### Data for crystals of space group P-4m2 that contain indium: calculated band gaps

This table collects calculated band gaps for 9 crystals of space group P-4m2 that contain indium. The method throughout is PW91, and the program is FLEUR MaX-R8.1. All structures were first relaxed with PBEsol. Only then were the listed properties calculated, with a different method. The mean atomic mass is given from the formula of each crystal. No calculation of the structure enters it.

| crystal | band gap (eV) | mean atomic mass (u) |
|---|---|---|
| LuMgIn3Tl3 | 0.00 | 144.61 |
| GaInSb2 | 0.00 | 107.02 |
| InAlSb2 | 0.49 | 96.33 |
| LuMgGa3In3 | 0.00 | 94.11 |
| GaInAs2 | 0.00 | 83.60 |
| GaInP2 | 0.95 | 61.62 |
| ScInN2 | 1.32 | 46.95 |
| InAlN2 | 1.18 | 42.45 |
| InBN2 | 0.85 | 38.41 |

As a rule, crystals with a larger band gap have a lower mean atomic mass, though the tendency is not strict. InAlSb2 and GaInAs2 show an exception. The band gap is larger for InAlSb2 (0.49 eV, against 0.00 eV for GaInAs2), yet the mean atomic mass of InAlSb2 is higher: 96.33 u against 83.60 u. ScInN2 and InBN2 likewise go against the tendency. Of the two, ScInN2 has the larger band gap (1.32 eV, compared with 0.85 eV for InBN2), and still its mean atomic mass of 46.95 u is higher than the 38.41 u of InBN2.